**Distance to the site's neighbours and maximum gap near the Fermi level for a set of silicon-doped crystals**

PBEsol calculations in the unnamed code gave the distance to the site's neighbours and maximum gap near the Fermi level listed here for 8 silicon-doped crystals.

```
crystal     crystal structure                                                               defect  mean distance to neighbours (Å)  max. gap near the Fermi level (eV)
Sc3Ga2InN6                 Cm                                           Si-doped, cell of 48 atoms                             2.01                               1.349
GaAlAs2                    Cm                                           Si-doped, cell of 36 atoms                             2.40                               1.095
Al3Ga2As5                 R3m                                           Si-doped, cell of 30 atoms                             2.41                               0.557
AlGa2N3                  Imm2                                           Si-doped, cell of 30 atoms                             1.78                               2.545
Ga4As3P                  Amm2  Si-doped, −1.5% biaxial strain in the (001) plane, cell of 32 atoms                             2.37                               0.598
BiSb3Br4O4                  –                                    Si-doped, sheet, cell of 24 atoms                             1.72                               1.611
ZnTe                 wurtzite                                           Si-doped, cell of 36 atoms                             2.39                               1.158
CdAs2                  I4_122                                           Si-doped, cell of 24 atoms                             2.47                               0.290
```

The maximum gap near the Fermi level is largest for Si-doped AlGa2N3, at 2.545 eV, and smallest for Si-doped CdAs2, at 0.290 eV. In most pairs of crystals, the one with the larger distance to the site's neighbours has the smaller maximum gap near the Fermi level. Compare Si-doped GaAlAs2 and Si-doped Ga4As3P: the distance to the site's neighbours is 2.40 Å against 2.37 Å, so larger for Si-doped GaAlAs2, but the maximum gap near the Fermi level of Si-doped GaAlAs2, 1.095 eV, is larger than the 0.598 eV of Si-doped Ga4As3P.